### Calculated density of states near the Fermi level and work function of films that contain niobium

The table below lists the calculated density of states near the Fermi level and work function of 8 films that contain niobium. All values were obtained with vdW-DF-C09 in SIESTA. These calculations start from structures that had previously been relaxed with PBEsol.

| crystal | crystal structure | film | DOS within 0.2 eV of the Fermi level (states/eV per atom) | work function (eV) |
|---|---|---|---|---|
| NbS2(001) | rutile | 6.6 Å | 0.6 | 5.0 |
| NbNi3(100) | I4/mmm | 7.2 Å | 1.0 | 4.3 |
| TaNb3V2C6(100) | C2/m | 4.6 Å | 0.7 | 4.2 |
| NbV2Pt2Si(110) | – | 8 Å, Nb at the surface | 1.1 | 4.0 |
| HfNb2CN2(10-10) | P-3m1 | 10.9 Å | 0.4 | 3.9 |
| NbW8(100) | – | 10 Å, W at the surface | 0.7 | 3.8 |
| TaNb(100) | P2_1/m | 11.2 Å | 1.3 | 3.6 |
| NbB(001) | Cmcm | 6.3 Å | 0.3 | 3.5 |

The density of states near the Fermi level ranges from 0.3 states/eV per atom for NbB(001) to 1.3 states/eV per atom for TaNb(100). Comparing the work function with the density of states near the Fermi level across the table reveals no consistent pattern.